**The density, shear modulus and bulk modulus of crystals of three elements from calculation**

Every value in the table below is a calculated one: UPET was used with PET-OMAD-S to obtain the density, shear modulus and bulk modulus of 7 crystals of three elements.

| crystal | structure | density (g/cm³) | shear modulus (GPa) | bulk modulus (GPa) |
|---|---|---|---|---|
| TaVN2 | P3m1 | 9.379 | 53.34 | 240.8 |
| Ta4BC | I422 | 15.881 | 147.46 | 258.0 |
| HfNb3Si4 | Pmmm | 7.442 | 55.18 | 155.6 |
| Ge2TeSe | Pm | 5.924 | 24.09 | 42.3 |
| YGa3N4 | Pm-3m | 6.654 | 123.21 | 166.2 |
| HfInAg2 | Heusler | 11.386 | 24.77 | 112.8 |
| Cu4SeS3 | P3m1 | 5.094 | 15.38 | 88.5 |

If you sort the table by density, you will find that a higher density generally means a higher bulk modulus. Not every pair follows this pattern. Compare HfInAg2 and YGa3N4: HfInAg2 has the higher density, 11.386 g/cm³ to 6.654 g/cm³, and still its bulk modulus, 112.8 GPa, is lower than the 166.2 GPa of YGa3N4.